Calculations with PBE in CP2K 2026.2 gave the work function, density of states near the Fermi level and surface energy of 8 films that contain gold. The table below shows the results.

```
crystal            crystal structure    film  work function (eV)  DOS within 0.2 eV of the Fermi level (states/eV per atom)  surface energy (J/m²)
Zr4CoAu(100)                    I422  13.3 Å                 3.2                                                      1.258                    1.7
CoAuSi2(010)                  Pmc2_1  12.0 Å                 4.5                                                      0.588                    1.4
YAuGe(11-20)                  P6_3mc   6.7 Å                 4.3                                                      0.640                    1.3
CuAu(010)                       C2/m  13.7 Å                 4.7                                                      0.352                    1.2
Au3Pd(100)                      C2/m   9.4 Å                 5.3                                                      0.407                    1.0
InAuPdPt(110)                   Pmm2   9.5 Å                 4.9                                                      0.393                    0.9
CuAuSn2(11-20)                 P-3m1   6.5 Å                 4.4                                                      0.590                    0.7
Cd2AgAuSb2(11-20)                R3m   7.1 Å                 4.5                                                      0.404                    0.5
```

Most crystals with a larger work function show a lower density of states near the Fermi level. Au3Pd(100) and CuAu(010) are an exception. Au3Pd(100) has the larger work function (5.3 eV against 4.7 eV). Yet its density of states near the Fermi level is higher, at 0.407 states/eV per atom against 0.352 states/eV per atom. The work function ranges from 3.2 eV for Zr4CoAu(100) to 5.3 eV for Au3Pd(100).